## Electron affinity, surface energy and band gap, calculated for films with (11-20) faces

Using PBEsol in VASP, the electron affinity, surface energy and band gap were calculated for 12 films with (11-20) faces, and the results are tabulated below.

| crystal | crystal structure | film | electron affinity (eV) | surface energy (J/m²) | band gap (eV) |
|---|---|---|---|---|---|
| K2ZnCdBi2(11-20) | P-6m2 | 7.2 Å | 3.6 | 0.4 | 0.22 |
| Cs2NaBr3(11-20) | P-3m1 | 9.5 Å | 1.7 | 0.1 | 3.86 |
| Zn2Cd2TeS3(11-20) | P3m1 | 6.1 Å | 3.8 | 0.3 | 1.83 |
| Ga2In3Sb2As3(11-20) | R3m | 6.5 Å | 4.6 | 0.5 | 0.20 |
| MgZnCdO3(11-20) | P3m1 | 9.3 Å | 4.5 | 1.5 | 0.68 |
| TaNbAg2O6(11-20) | R-3 | 8.2 Å | 4.3 | 1.0 | 1.69 |
| AlGaAsP(11-20) | P3m1 | 3.9 Å | 3.8 | 0.6 | 1.90 |
| ZnCdO2(11-20) | P3m1 | 5.1 Å | 4.7 | 0.8 | 1.13 |
| In2SbP(11-20) | P3m1 | 6.6 Å | 4.4 | 0.4 | 0.64 |
| AlGaO3(11-20) | R-3 | 9.8 Å | 4.8 | 1.8 | 2.33 |
| HgPbS2(11-20) | R3m | 4.1 Å | 3.4 | 0.2 | 1.80 |
| AlB4As5(11-20) | R3m | 7.0 Å | 4.7 | 1.1 | 0.45 |

Where the electron affinity is larger, the surface energy is mostly higher too. For Ga2In3Sb2As3(11-20) and TaNbAg2O6(11-20) the order is different: Ga2In3Sb2As3(11-20) has the larger electron affinity (4.6 eV versus 4.3 eV), while its surface energy (0.5 J/m²) is lower than that of TaNbAg2O6(11-20) (1.0 J/m²). The 4 crystals that contain oxygen have a mean electron affinity of 4.6 eV, against 3.8 eV for the others. The electron affinity of AlGaO3(11-20) is the largest in the table, at 4.8 eV, and that of Cs2NaBr3(11-20) the smallest, at 1.7 eV.